**Calculated change in volume per atom and distance to the site's neighbours of point defects in crystals that contain oxygen**

Each row is one of 10 point defects in crystals that contain oxygen. The columns give the change in volume per atom and distance to the site's neighbours. These were calculated in MACE 0.3.16 with MACE-MPA-0+D3(BJ).

```
crystal	crystal structure	defect	change in volume (%)	mean distance to neighbours (Å)
SrTiO3	cubic perovskite	25% La	0.280	2.742
TaNbV2O10	Pm	10% N	2.515	1.589
SnO2	rutile	6.25% Pd	-0.567	2.041
MgZnO2	P3m1	Li-doped, cell of 36 atoms	-0.812	1.991
SiGeO4	Cmmm	Ag-doped, −1.5% biaxial strain in the (001) plane, cell of 48 atoms	1.814	2.008
BaSnO3	I4/mcm	N-doped, cell of 30 atoms	0.423	2.068
Al2O3	Pbcn	Er-doped, cell of 40 atoms	3.491	2.191
TiSiO4	F-43m	25% Ta	1.623	1.857
MgZn2CdO4	Pm	Au-doped, cell of 32 atoms	2.265	2.417
ZnO	zinc blende	Br-doped, cell of 32 atoms	4.019	2.474
```

Knowing the distance to the site's neighbours does not help to predict the change in volume per atom in this set. The largest value of the change in volume per atom is 4.019 %, for Br-doped ZnO. The smallest is -0.812 %, for Li-doped MgZnO2.